Calculated values of the density of states near the Fermi level, surface energy and work function for 13 films that contain oxygen are summarized below. The calculations used PBEsol as implemented in VASP.

<table>
<tr><th>crystal</th><th>crystal structure</th><th>film</th><th>DOS within 0.2 eV of the Fermi level (states/eV per atom)</th><th>surface energy (J/m²)</th><th>work function (eV)</th></tr>
<tr><td>TiCuO2(11-20)</td><td>R-3m</td><td>5.8 Å</td><td>0.63</td><td>1.213</td><td>3.36</td></tr>
<tr><td>Ba2LiOsO6(110)</td><td>Fm-3m</td><td>5.7 Å</td><td>0.55</td><td>0.682</td><td>3.97</td></tr>
<tr><td>TiWO4(100)</td><td>I-4m2</td><td>5.8 Å</td><td>0.46</td><td>1.494</td><td>4.19</td></tr>
<tr><td>NbCrO4(100)</td><td>I-4m2</td><td>5.8 Å</td><td>0.24</td><td>1.122</td><td>4.44</td></tr>
<tr><td>LiFeO2(001)</td><td>I4_1/amd</td><td>6.1 Å</td><td>0.41</td><td>0.725</td><td>4.52</td></tr>
<tr><td>InCuO2(11-20)</td><td>R3m</td><td>5.1 Å</td><td>0.47</td><td>0.838</td><td>4.74</td></tr>
<tr><td>NbRuO4(100)</td><td>Cmmm</td><td>9.7 Å</td><td>0.81</td><td>1.233</td><td>4.79</td></tr>
<tr><td>Ag2O(11-20)</td><td>CdI2 type</td><td>6.2 Å</td><td>0.79</td><td>1.055</td><td>4.99</td></tr>
<tr><td>LiNiSO(11-20)</td><td>P3m1</td><td>6.0 Å</td><td>0.55</td><td>0.524</td><td>4.99</td></tr>
<tr><td>LiOsO3(11-20)</td><td>R-3c</td><td>10.2 Å</td><td>0.44</td><td>1.436</td><td>5.28</td></tr>
<tr><td>WSiO4(100)</td><td>Cmmm</td><td>12.7 Å</td><td>0.12</td><td>1.425</td><td>5.35</td></tr>
<tr><td>TcO2(010)</td><td>P2_1/c</td><td>4.8 Å</td><td>0.48</td><td>1.746</td><td>5.35</td></tr>
<tr><td>IrO2(100)</td><td>rutile</td><td>13.5 Å</td><td>0.71</td><td>2.226</td><td>6.12</td></tr>
</table>

The highest density of states near the Fermi level in the table belongs to NbRuO4(100) (0.81 states/eV per atom), and the lowest to WSiO4(100) (0.12 states/eV per atom). Sorting the crystals by work function does not bring any clear order into their densities of states near the Fermi level. For LiOsO3(11-20) and WSiO4(100), the work function is nearly the same, 5.28 eV and 5.35 eV, whereas the density of states near the Fermi level differs clearly, 0.44 states/eV per atom compared with 0.12 states/eV per atom.